# Calculated values: volume per atom, density and minimum optical phonon frequency of crystals of space group R-3m

This table gives calculated volume per atom, density and minimum optical phonon frequency for 11 crystals of space group R-3m. The calculations used LDA and were run in SIESTA. Unlike the other columns, the mean atomic mass is derived from the formula rather than from the calculations.

| crystal | volume per atom (Å³) | density (g/cm³) | min. optical phonon at Γ (cm⁻¹) | mean atomic mass (u) |
|---|---|---|---|---|
| PtRu | 13.927 | 17.656 | 123.1 | 148 |
| CdGeN2 | 15.495 | 5.708 | 71.7 | 53 |
| In2S3 | 21.152 | 5.116 | -67.9 | 65 |
| MgPbS2 | 21.198 | 5.789 | 95.0 | 74 |
| CdPbS2 | 22.052 | 7.224 | 75.6 | 96 |
| TlBiS2 | 25.727 | 7.705 | 52.3 | 119 |
| CaPbSe2 | 26.539 | 6.339 | 73.5 | 101 |
| AuIrTe2 | 26.776 | 9.991 | 48.8 | 161 |
| CdPbTe2 | 29.548 | 8.076 | 65.6 | 144 |
| Bi2Te2S | 30.250 | 7.743 | 43.0 | 141 |
| NaAs3 | 31.747 | 3.240 | -95.3 | 62 |

Across the table, the mean atomic mass is usually higher where the density is higher. Against this tendency, the mean atomic mass of PtRu is lower than that of AuIrTe2, 148 u as opposed to 161 u, even though PtRu has the higher density of the two (17.656 g/cm³ as opposed to 9.991 g/cm³). Despite heavier atoms, AuIrTe2 is less dense than PtRu. Its volume per atom of 26.776 Å³, compared with 13.927 Å³ for PtRu, accounts for this, since density is mean atomic mass over volume per atom. Of the crystals listed, PtRu has the highest density, at 17.656 g/cm³, and NaAs3 has the lowest, at 3.240 g/cm³.

The phonon table reports imaginary frequencies as negative values, and any such value indicates that the structure is not stable in this form.